Below are 12 crystals that contain carbon. Their formation energy and mean nearest-neighbour distance come from PBEsol calculations carried out in the unnamed plane-wave code.

\begin{tabular}{lrrr}
\hline
crystal & structure & formation energy (eV/atom) & mean nearest-neighbour distance (Å) \\
\hline
Ta2CN & Cm & -0.83 & 2.22 \\
ErVC2 & R-3m & -0.27 & 2.18 \\
Ti2Ta3V2C7 & R-3m & -0.71 & 2.15 \\
WC & P6\_3mc & 0.53 & 2.00 \\
ZrFeBC & P4mm & -0.43 & 1.84 \\
MnFeC2O6 & R32 & -1.33 & 1.46 \\
Si3Ge2C & P3m1 & 0.32 & 2.15 \\
Ta5CrSi3C3 & Cm & -0.35 & 2.22 \\
GeSnPb2C2 & Imm2 & 1.00 & 2.30 \\
Ti3Ta3Al2C4 & P-3m1 & -0.79 & 2.24 \\
Si2GeSnC2 & P3m1 & 0.43 & 2.04 \\
NbV5C3 & P31m & -0.50 & 2.01 \\
\hline
\end{tabular}

The mean nearest-neighbour distance and the formation energy vary here without a clear connection. Averaged over the 3 crystals that contain germanium, the formation energy is 0.58 eV/atom. For the remaining crystals the mean is -0.52 eV/atom.